### Computed net spin moments per atom for a set of crystals that contain sulfur

Listed below are the net spin moments per atom of 11 crystals that contain sulfur, as obtained from calculations at the HSE06 level with the unnamed plane-wave code. Structural relaxation was carried out beforehand with a different method, PBE+D3(BJ). Unlike the other columns, the mean atomic mass is not a result of the calculations but is obtained from the formula of each crystal.

| crystal | structure | net moment per atom (μB) | mean atomic mass (u) |
|---|---|---|---|
| ReW3Se3S5 | P3m1 | 0.063 | 95 |
| TaReSeS3 | P3m1 | 0.125 | 90 |
| VBiSe2S2 | P3m1 | 0.158 | 80 |
| VSnSeS3 | P2_1/m | 0.220 | 57 |
| VReMo2S8 | P-6m2 | 0.155 | 57 |
| V2WMoS8 | P-6m2 | 0.166 | 53 |
| VSnS4 | P-3m1 | 0.167 | 50 |
| VSnS4 | C2/m | 0.170 | 50 |
| CoS | P4/nmm | 0.357 | 45 |
| ZrVS4 | P-3m1 | 0.168 | 45 |
| MgTiP2S6 | C2 | 0.200 | 33 |

In the majority of cases, the crystals of higher mean atomic mass are those of smaller net spin moment per atom. One departure from the trend concerns VSnSeS3 and VSnS4 (P-3m1). With 57 u against 50 u, VSnSeS3 has the higher mean atomic mass, but its net spin moment per atom (0.220 μB) is larger than that of VSnS4 (P-3m1) (0.167 μB). Crystals that contain rhenium, 3 in number, show a mean net spin moment per atom of 0.114 μB, while the others show 0.201 μB. The largest net spin moment per atom in the table belongs to CoS, with 0.357 μB. At the other end of the range lies ReW3Se3S5, with 0.063 μB.